Calculated with PBEsol in GPAW: surface energy and work function for 12 films with (11-20) faces.

| crystal | crystal structure | film | surface energy (J/m²) | work function (eV) |
|---|---|---|---|---|
| MoP(11-20) | WC type | 11.2 Å | 2.7 | 4.6 |
| CoPdO2(11-20) | R-3m | 7.0 Å | 1.7 | 4.7 |
| InCuAg2(11-20) | P3m1 | 4.5 Å | 0.9 | 4.5 |
| SrZnGaPt(11-20) | R3m | 4.4 Å | 0.9 | 2.9 |
| LuZrHf2(11-20) | P-6m2 | 4.8 Å | 1.7 | 3.3 |
| CoPtSi4(11-20) | R-3m | 5.8 Å | 1.6 | 4.9 |
| CuAgAuSn(11-20) | P3m1 | 6.3 Å | 0.8 | 4.4 |
| NbC(11-20) | P6_3/mmc | 7.8 Å | 3.4 | 3.8 |
| YSc2(11-20) | R-3m | 5.0 Å | 1.3 | 3.0 |
| CoNiMoSi3(11-20) | R3m | 7.5 Å | 2.1 | 4.7 |
| Al3NiCu(11-20) | P3m1 | 6.1 Å | 1.6 | 4.7 |
| MgBC(11-20) | P-6m2 | 4.3 Å | 1.8 | 3.5 |

The work function of CoPtSi4(11-20), 4.9 eV, is the largest in the table. That of SrZnGaPt(11-20), 2.9 eV, is the smallest. Between surface energy and work function the table shows no evident link. Crystals that contain cobalt (3 of them) average 4.8 eV in work function. The others average 3.9 eV.